**The minimum direct gap and mean nearest-neighbour distance of crystals that contain phosphorus**

None of the values in this table are measured. The minimum direct gap and mean nearest-neighbour distance of these 13 crystals that contain phosphorus come from rev-vdW-DF2 calculations carried out in CP2K 2026.2. One column is not a result of the calculations at all: the mean atomic mass is given by the formula.

| crystal | structure | mean atomic mass (u) | minimum direct gap (eV) | mean nearest-neighbour distance (Å) |
|---|---|---|---|---|
| AlPN2 | C2/m | 21.5 | 1.5 | 1.725 |
| AlB2PN2 | I-4m2 | 17.9 | 1.4 | 1.780 |
| P2Se5 | Fdd2 | 65.3 | 0.3 | 2.210 |
| HgPI2N | Amm2 | 99.9 | 1.2 | 2.253 |
| GaAlP2 | P-4m2 | 39.7 | 1.8 | 2.379 |
| Al3AsP2 | I-4m2 | 36.3 | 1.9 | 2.401 |
| AlGa2AsP2 | C222_1 | 50.5 | 1.4 | 2.402 |
| Ga5As3P2 | R3m | 63.5 | 0.4 | 2.427 |
| Al2Ga2As3P | P-4m2 | 56.1 | 1.0 | 2.450 |
| Al3InSbP3 | Pmm2 | 51.3 | 0.9 | 2.463 |
| AlIn4P5 | R3m | 64.1 | 0.7 | 2.514 |
| Hf2P3I3 | Pm | 103.8 | 0.5 | 2.548 |
| Rb4HgP2 | R-3m | 86.3 | 0.8 | 3.013 |

In most cases, going to a crystal with a larger minimum direct gap brings a lower mean atomic mass. HgPI2N and Ga5As3P2 run against this: HgPI2N has the larger minimum direct gap (1.2 eV against 0.4 eV), yet its mean atomic mass is higher (99.9 u against 63.5 u). Another pair that goes against the trend is GaAlP2 and AlB2PN2. The minimum direct gap of GaAlP2 is larger, 1.8 eV versus 1.4 eV, but its mean atomic mass of 39.7 u is higher than the 17.9 u of AlB2PN2. The minimum direct gap runs from 0.3 eV for P2Se5 up to 1.9 eV for Al3AsP2. If we split the table, the 8 crystals that contain aluminium average 1.3 eV in minimum direct gap, and the rest average 0.6 eV.